# Minimum direct gaps of crystals of two elements

Using PBEsol+D3(BJ) in GPAW, we computed the minimum direct gaps of 17 crystals of two elements. The table summarizes what came out. Structural relaxation was done separately, with PBEsol, ahead of the calculations reported here. Do not count the mean atomic mass among the computed results. It is fixed by the formula.

```
crystal    structure  minimum direct gap (eV)  mean atomic mass (u)
BeO      zinc blende                     7.38                 12.51
CdS        NiAs type                     0.63                 72.23
SiO2              Cc                     6.36                 20.03
CdTe     zinc blende                     0.67                120.00
ZnTe     zinc blende                     1.29                 96.49
MgS        rock salt                     3.71                 28.18
CdSe     zinc blende                     0.50                 95.69
CdS      zinc blende                     1.02                 72.23
ZnS         wurtzite                     2.15                 48.72
GaN         wurtzite                     2.01                 41.87
GaN      zinc blende                     1.84                 41.87
K2S3          Cmc2_1                     1.31                 34.88
ZnTe        wurtzite                     1.30                 96.49
ZnO        rock salt                     2.21                 40.69
La2O3          P-3m1                     3.87                 65.16
Cu2O           Pn-3m                     0.56                 47.70
AlN      zinc blende                     4.07                 20.49
```

- Of the crystals listed, BeO has the largest minimum direct gap (7.38 eV) and CdSe has the smallest minimum direct gap (0.50 eV).
- Sorting by minimum direct gap and by mean atomic mass gives broadly opposite orders, since crystals with a larger minimum direct gap tend to have a lower mean atomic mass.
- La2O3 and K2S3 go against this tendency. The minimum direct gap of La2O3 (3.87 eV) is larger than that of K2S3 (1.31 eV), yet its mean atomic mass (65.16 u) is higher than the mean atomic mass of K2S3 (34.88 u).
- With almost equal minimum direct gap, 1.29 eV for ZnTe (zinc blende) and 1.31 eV for K2S3, the two crystals still differ clearly in mean atomic mass, at 96.49 u and 34.88 u.
- The series CdS (zinc blende) 1.02 eV, CdSe 0.50 eV, CdTe 0.67 eV replaces a single element by the next one down its group, yet the minimum direct gap goes up at some steps and down at others.
- The 5 crystals that contain oxygen have a mean minimum direct gap of 4.08 eV. The others average 1.71 eV.